### Exercise: comparing lattice parameter a, density of states near the Fermi level and density across crystals of space group P-3m1 that contain tellurium

Using LDA as implemented in CP2K, the lattice parameter a, density of states near the Fermi level and density were calculated for 11 crystals of space group P-3m1 that contain tellurium. The results are shown below. Keep in mind that the mean atomic mass needs no calculation of this kind, since the formula alone fixes it.

\begin{tabular}{lrrrr}
\hline
crystal & a (Å) & DOS within 0.2 eV of the Fermi level (states/eV per atom) & mean atomic mass (u) & density (g/cm³) \\
\hline
TiTeSe & 3.5369 & 0.5 & 85 & 6.0 \\
FeNiTe2 & 3.8902 & 1.0 & 92 & 9.0 \\
SbAs2Te2S & 3.7751 & 0.5 & 93 & 6.5 \\
MnZnTe2 & 4.0159 & 0.5 & 94 & 6.9 \\
V2Ge2Te5 & 3.9606 & 0.8 & 98 & 6.7 \\
ZrTeSe & 3.7886 & 0.2 & 99 & 6.3 \\
CrTe2 & 3.7437 & 0.5 & 102 & 7.0 \\
Ga2Ge2Te5 & 4.0540 & 0.4 & 103 & 6.6 \\
In2Ge2Te5 & 4.1593 & 0.3 & 113 & 6.7 \\
ZnPb2Te2S & 4.1863 & 0.1 & 128 & 8.1 \\
Bi2SbTe2S & 4.5682 & 0.5 & 138 & 8.0 \\
\hline
\end{tabular}

The largest lattice parameter a in the table is that of Bi2SbTe2S, at 4.5682 Å. At the other end stands TiTeSe, with 3.5369 Å. Crystals with a larger lattice parameter a mostly have a higher mean atomic mass as well. A case that runs against it is FeNiTe2, whose lattice parameter a of 3.8902 Å exceeds the 3.7437 Å of CrTe2, while its mean atomic mass of 92 u is lower than the value for CrTe2, 102 u. If we separate the 3 crystals that contain sulfur from the rest, the mean lattice parameter a is 4.1765 Å for the first group and 3.8937 Å for the second. Whether all of these crystals can be made is not something such calculations reveal. Some have only been studied on paper.